**Results for films with (010) faces: mean nearest-neighbour distance and surface energy**

The table lists 15 films with (010) faces with their mean nearest-neighbour distance and surface energy. All values were calculated with rigid-ion Morse in LAMMPS 22 Jul 2025.

```
crystal       crystal structure    film  mean nearest-neighbour distance (Å)  surface energy (J/m²)
ZrO2(010)                P2_1/c   5.2 Å                                 2.03                    3.8
Ca2SnO4(010)               Pbam   4.8 Å                                 2.10                    1.5
Si3GeO8(010)               Immm   9.1 Å                                 1.73                    2.0
MgZnO2(010)              Pmc2_1  16.8 Å                                 1.95                    1.2
SiGeO4(010)              P2_1/c   6.5 Å                                 1.68                    1.9
TiO2(010)                  Pbca   9.3 Å                                 1.84                    2.0
TiSnO4(010)                Cmmm   6.7 Å                                 1.93                    1.7
Al2O3(010)                 Pbcn   7.2 Å                                 1.79                    3.1
ZrSi3O8(010)               Cmmm   9.5 Å                                 1.77                    2.0
GeO2(010)                  Pbcn   5.4 Å                                 1.76                    1.3
Mg5ZnO6(010)               Cmmm  19.0 Å                                 2.11                    1.1
SnO2(010)                  Pbca   4.8 Å                                 1.94                    2.2
ZrGeO4(010)              P2_1/m   5.6 Å                                 1.85                    2.1
Mg3ZnO4(010)               C2/m   7.6 Å                                 2.04                    2.0
TiGeO4(010)                Cmmm   9.6 Å                                 1.87                    1.8
```

Mg5ZnO6(010) has the largest mean nearest-neighbour distance in the table, 2.11 Å. SiGeO4(010) has the smallest, 1.68 Å. Here the surface energy and the mean nearest-neighbour distance seem unrelated. Neither tracks the other in a clear way.